Computed mean nearest-neighbour distance and formation energy for a set of crystals that contain hydrogen

Calculated values of mean nearest-neighbour distance and formation energy are given for 10 crystals that contain hydrogen. All calculations were carried out in SevenNet at the SevenNet-0 level.

| crystal | mean nearest-neighbour distance (Å) | formation energy (eV/atom) |
|---|---|---|
| Na3LiH8Cl4O4 (C2/m) | 1.490 | −1.398 |
| Ag3HBr2 (P-3m1) | 2.605 | −0.063 |
| YAuH2O4 (Pm) | 1.464 | −1.434 |
| Na2PdH2 (I4/mmm) | 1.912 | −0.299 |
| NiH (rock salt) | 1.854 | −0.080 |
| Ca2PH3O6 (P-62m) | 1.414 | −2.004 |
| AlH2F (P4/mmm) | 1.760 | −1.044 |
| CaH2Se3CCl (C2/m) | 1.822 | −0.530 |
| Al3GaH12 (R-3m) | 1.727 | −0.004 |
| BaCaFeH6 (F-43m) | 1.854 | −0.511 |

The mean nearest-neighbour distances range from 1.414 Å for Ca2PH3O6 to 2.605 Å for Ag3HBr2. The mean nearest-neighbour distances roughly follow the formation energies, with the larger mean nearest-neighbour distances found mostly among the crystals of higher formation energy. A counterexample is Al3GaH12, whose formation energy (−0.004 eV/atom) is higher than that of BaCaFeH6 (−0.511 eV/atom) but whose mean nearest-neighbour distance (1.727 Å) is smaller than the value for BaCaFeH6 (1.854 Å).